CP2K 2026.2 calculations with PBEsol gave the Fermi velocity, Young's modulus and elastic constant C12 of the 6 crystals of space group P-6m2 set out in the table.

```
crystal  mean Fermi velocity (×10⁵ m/s)  Young's modulus (GPa)  C12 (GPa)
SrAlSn                             6.97                   62.3         43
W2SiGe                             4.63                  285.7        137
RhRu3                              5.47                  472.8        203
TaNbPC                             4.97                  134.6        223
TaNbN2                             4.69                  538.7        230
W2SiB                              3.78                  236.9        253
```

Where the Fermi velocity is higher, the elastic constant C12 is mostly lower, though not in every case. TaNbPC goes against this: its Fermi velocity is higher than that of W2SiGe (4.97 ×10⁵ m/s against 4.63 ×10⁵ m/s), yet its elastic constant C12 is higher (223 GPa against 137 GPa).